**Table of maximum atomic spin moment and maximum gap near the Fermi level: point defects in crystals that contain gallium**

The table lists the maximum atomic spin moment and maximum gap near the Fermi level of 6 point defects in crystals that contain gallium, calculated with PBEsol+D3(BJ) in SIESTA. The geometries come from an earlier relaxation with r2SCAN.

| crystal | crystal structure | defect | max. spin moment of an atom (μB) | max. gap near the Fermi level (eV) |
|---|---|---|---|---|
| Al3GaAs2P2 | Pm | As vacancy (next to 4 Al), cell of 31 atoms | 0.2 | 0.534 |
| GaAlAs2 | Cm | Al vacancy (site 1 of 3), cell of 35 atoms | 0.3 | 0.719 |
| AlGaTe2 | – | 20% Pb, sheet | 0.2 | 0.745 |
| AlGa2InO6 | R3 | Hg-doped, cell of 40 atoms | 0.2 | 1.583 |
| Sr2GaSbO6 | I4/m | Sb vacancy, cell of 39 atoms | 0.6 | 1.931 |
| Ga2O3 | Ia-3 | Ga vacancy (site 1 of 2), cell of 39 atoms | 0.6 | 2.050 |

- The Ga vacancy in Ga2O3 has the largest maximum gap near the Fermi level in the table, 2.050 eV, and the As vacancy in Al3GaAs2P2 the smallest, 0.534 eV.
- Crystals with a larger maximum gap near the Fermi level mostly have a larger maximum atomic spin moment as well.
- Compare Hg-doped AlGa2InO6 and the Al vacancy in GaAlAs2: the maximum gap near the Fermi level is 1.583 eV against 0.719 eV, so larger for Hg-doped AlGa2InO6, but the maximum atomic spin moment of Hg-doped AlGa2InO6, 0.2 μB, is smaller than the 0.3 μB of the Al vacancy in GaAlAs2.
- The 3 crystals that contain oxygen have a mean maximum gap near the Fermi level of 1.855 eV, the others one of 0.666 eV.